For 6 crystals of space group R-3, the volume per atom, longitudinal speed of sound, elastic constant C12 and Poisson's ratio were calculated in VASP 6.6.1 with PBE. The results are tabulated here.

| crystal | volume per atom (Å³) | longitudinal speed of sound (km/s) | C12 (GPa) | Poisson's ratio |
|---|---|---|---|---|
| ZnPbCl6 | 25.8 | 3.01 | 6.84 | 0.246 |
| ZnSnCl6 | 24.5 | 3.55 | 9.68 | 0.254 |
| ZnGeCl6 | 22.7 | 3.79 | 13.07 | 0.279 |
| ZnSiCl6 | 21.5 | 4.15 | 15.81 | 0.287 |
| BaTiAl2O6 | 13.9 | 6.68 | 76.68 | 0.294 |
| Y2ScAlO6 | 11.6 | 7.06 | 126.72 | 0.271 |

Sorted by the elastic constant C12, the crystals fall in exactly the reverse order of that by the volume per atom, without exception. Down the group, in the series ZnSiCl6 15.81 GPa, ZnGeCl6 13.07 GPa, ZnSnCl6 9.68 GPa, ZnPbCl6 6.84 GPa, the elastic constant C12 decreases step by step. The highest elastic constant C12 belongs to Y2ScAlO6, at 126.72 GPa. The lowest elastic constant C12 belongs to ZnPbCl6, at 6.84 GPa.